**Calculated volume per atom, density and formation energy of crystals that contain indium**

For 10 crystals that contain indium, the table gives the volume per atom, density and formation energy as LDA calculations in CP2K 2026.2 yield them. Unlike the other columns, the mean atomic mass needs no calculation, since the formula fixes it.

```
crystal             volume per atom (Å³)  density (g/cm³)  formation energy (eV/atom)  mean atomic mass (u)
GaIn4Sb4As (R-3m)                 25.134             7.21                       -0.01                   109
GaInAsN (Pm)                      18.356             6.18                       -0.11                    68
AlIn3Sb3As (R3m)                  30.692             5.49                       -0.15                   101
AlGa2InSb3P (Pm)                  27.177             5.17                       -0.15                    85
Al2In2As3N (Amm2)                 21.115             5.14                       -0.32                    65
Ga3InTe2Se2 (P3m1)                27.624             5.54                       -0.39                    92
AlGaIn2Se6 (P-6m2)                23.851             5.57                       -0.47                    80
YAl2Ga2InN6 (Cm)                  12.477             5.34                       -1.07                    40
Y3AlGa3InN8 (Pm)                  13.781             5.50                       -1.11                    46
InCuSn2O6 (Amm2)                  13.067             6.50                       -1.18                    51
```

At the top of the range in formation energy stands GaIn4Sb4As with -0.01 eV/atom. At the bottom stands InCuSn2O6 with -1.18 eV/atom. On the whole, the mean atomic mass grows with the formation energy: where the formation energy is higher, the mean atomic mass is mostly higher too. GaInAsN and Ga3InTe2Se2 run against this trend: GaInAsN has the higher formation energy (-0.11 eV/atom against -0.39 eV/atom), yet its mean atomic mass is lower, 68 u against 92 u. The 4 crystals that contain arsenic have a mean formation energy of -0.15 eV/atom, the others one of -0.73 eV/atom.

As a rule, LDA underestimates volumes slightly and therefore overestimates densities slightly. These calculations leave open whether every crystal listed here can be made. Some exist only on paper.